# Crystals of space group P-6m2, calculated volume per atom and density

The table below lists the volume per atom and density of 16 crystals of space group P-6m2, calculated at the PBE+D3(BJ) level with Quantum ESPRESSO. Mean atomic masses are taken from the formulae rather than from the calculations.

| crystal | mean atomic mass (u) | volume per atom (Å³) | density (g/cm³) |
|---|---|---|---|
| LaIBr | 115.2 | 35.889 | 5.33 |
| GaS | 50.9 | 21.494 | 3.93 |
| Hg6BiP | 180.4 | 23.857 | 12.56 |
| B5SbN6 | 21.7 | 11.023 | 3.26 |
| ZnGeN2 | 41.5 | 12.904 | 5.34 |
| Hg6AsP | 163.7 | 22.301 | 12.19 |
| In2CdSiO6 | 46.6 | 12.875 | 6.01 |
| In4Se3S | 91.0 | 28.398 | 5.32 |
| GaCuSeS | 61.1 | 21.466 | 4.72 |
| InBPN | 42.7 | 17.133 | 4.13 |
| GaTlTeSe | 120.2 | 29.813 | 6.69 |
| GaInS2 | 62.2 | 23.765 | 4.34 |
| Cu2AsCl | 59.4 | 19.453 | 5.07 |
| InN | 64.4 | 15.751 | 6.79 |
| Ca3BiP | 72.0 | 35.257 | 3.39 |
| CuHgS2 | 82.1 | 21.096 | 6.46 |

The largest volume per atom belongs to LaIBr (35.889 Å³) and the smallest to B5SbN6 (11.023 Å³). There is a general tendency for the mean atomic mass to be higher where the volume per atom is larger. Compare Ca3BiP with Hg6AsP: volume per atom 35.257 Å³ against 22.301 Å³, mean atomic mass 72.0 u against 163.7 u. Here the larger volume per atom comes with a lower mean atomic mass, contrary to the tendency. The comparison of GaS with InN also runs counter to the pattern. The volume per atom is larger for GaS (21.494 Å³ against 15.751 Å³), whereas the mean atomic mass of GaS is lower (50.9 u against 64.4 u). A similar volume per atom does not guarantee a similar mean atomic mass. Hg6BiP (23.857 Å³) and GaInS2 (23.765 Å³) have mean atomic masses of 180.4 u and 62.2 u respectively.